### Densities of states near the Fermi level of crystals that contain iron

VASP calculations with PBE give the densities of states near the Fermi level of the 10 crystals that contain iron listed here. The column of mean atomic mass follows directly from each formula.

| crystal | DOS within 0.2 eV of the Fermi level (states/eV per atom) | mean atomic mass (u) |
|---|---|---|
| FeSe (rock salt) | 1.9 | 67 |
| MnFe2Ni3 (P4/mmm) | 1.0 | 57 |
| VFe5Ge2Sn2 (Cm) | 0.6 | 71 |
| LaFe3Sn2 (P6/mmm) | 1.0 | 91 |
| Mn2FeSi (Heusler) | 0.8 | 48 |
| Fe4Ni (Fmmm) | 1.0 | 56 |
| MnFe3 (P-6m2) | 1.3 | 56 |
| Fe2Co2Au3Pt (P4mm) | 0.6 | 127 |
| La2ScFeO6 (R-3) | 0.6 | 47 |
| BiFeO3 (cubic perovskite) | 0.5 | 63 |

No clear trend links the mean atomic mass to the density of states near the Fermi level for these crystals. FeSe has the highest density of states near the Fermi level (1.9 states/eV per atom), BiFeO3 the lowest (0.5 states/eV per atom).